Calculated maximum zone-centre phonon frequency without LO shift and volume per atom for crystals of three elements

What follows is a table of 6 crystals of three elements. The maximum zone-centre phonon frequency without LO shift and volume per atom in it were calculated at the AM05 level with Quantum ESPRESSO 7.5.

| crystal | structure | max. phonon at Γ, no LO shift (cm⁻¹) | volume per atom (Å³) |
|---|---|---|---|
| Ba2PI | R-3m | 204.5 | 39.9 |
| GaInSb2 | P-4m2 | 197.6 | 31.7 |
| YInAu2 | Heusler | 152.3 | 20.4 |
| CaCdPt2 | Heusler | 236.0 | 18.2 |
| VFeBi | half-Heusler | 255.7 | 16.7 |
| ZrCoAs | half-Heusler | 258.7 | 15.9 |

The volume per atom ranges from 15.9 Å³ for ZrCoAs up to 39.9 Å³ for Ba2PI. On the whole, volume per atom and maximum zone-centre phonon frequency without LO shift move in opposite directions here. Where the volume per atom is larger, the maximum zone-centre phonon frequency without LO shift is usually lower. For Ba2PI and YInAu2, the volume per atom is 39.9 Å³ and 20.4 Å³, and the maximum zone-centre phonon frequency without LO shift is 204.5 cm⁻¹ and 152.3 cm⁻¹. Here the crystal with the larger volume per atom has the higher maximum zone-centre phonon frequency without LO shift, against the tendency.